**The band gaps of crystals that contain niobium from calculation**

For 13 crystals that contain niobium, the band gaps were computed with GPAW 26.7.0 using PBE+U. The values are collected in the table below. Relaxation of the crystal structures had been carried out with PBE before the present calculations. The column for mean atomic mass stands apart from the others, being derived from the formula rather than calculated.

```
crystal             band gap (eV)  mean atomic mass (u)
Li2TaNbO6 (R3)              3.502                    38
YNbO4 (I4_1md)              2.802                    41
Na2TaNbO6 (R3)              2.716                    42
K2TaNbO6 (R3m)              2.276                    45
TaNbAg2O6 (R3)              1.994                    59
Ta3NbO10 (Pm)               1.889                    57
NbVO4 (I4_1md)              1.792                    35
TaNbCu2O6 (R3)              1.096                    50
NbAlSn2O6 (P4/mmm)          0.575                    45
NbFeSn2O6 (P4/mmm)          0.360                    48
ZrNbF6 (Fm-3m)              0.000                    37
Ti2TaNbO8 (C2/m)            0.000                    41
Li3NbGa3O8 (R-3m)           0.000                    30
```

Across these crystals, band gap and mean atomic mass appear to vary independently of one another.